Table of density of states near the Fermi level, substitution energy and distance to the site's neighbours: point defects in crystals that contain tantalum

For 14 point defects in crystals that contain tantalum, density of states near the Fermi level, substitution energy and distance to the site's neighbours were calculated with r2SCAN, using the unnamed plane-wave code. The table gives the results.

```
crystal,crystal structure,defect,DOS within 0.4 eV of the Fermi level (states/eV per atom),substitution energy (eV),mean distance to neighbours (Å)
TaSn2,I4/mcm,"Ga-doped, cell of 24 atoms",0.46,-0.1,3.366
TaGe2,P6_222,"Bi-doped, cell of 27 atoms",0.30,2.2,2.904
TaAl3,I4/mmm,"Pb-doped, cell of 36 atoms",0.19,2.8,2.895
TaRe,Cmmm,"Sc-doped, cell of 32 atoms",0.46,0.4,2.782
Ta2NbP3,Amm2,"Ti-doped, cell of 30 atoms",0.26,-0.1,2.521
Sr6TaO8,Fm-3m,"Ca-doped, cell of 30 atoms",0.28,-0.1,2.474
TiTaCN,R3m,"S-doped, cell of 28 atoms",0.38,1.6,2.421
Ta2NbN3,P-62c,"Sb-doped, cell of 36 atoms",0.14,7.1,2.335
HfTa2Nb2C5,R3m,"B-doped, cell of 30 atoms",0.28,0.1,2.268
ZrTa5C6,P-3m1,"B-doped, cell of 48 atoms",0.27,0.1,2.252
Ta3NbC4,Cmmm,"Mo-doped, cell of 32 atoms",0.32,1.7,2.233
TaN,WC type,"Ti-doped, cell of 36 atoms",0.22,-0.6,2.224
Ta6C2N,P312,"B-doped, cell of 27 atoms",0.32,0.8,2.205
TiTaC2,Pmmn,"W-doped, cell of 32 atoms",0.28,2.2,2.203
```

In this table, density of states near the Fermi level and distance to the site's neighbours show no clear relation.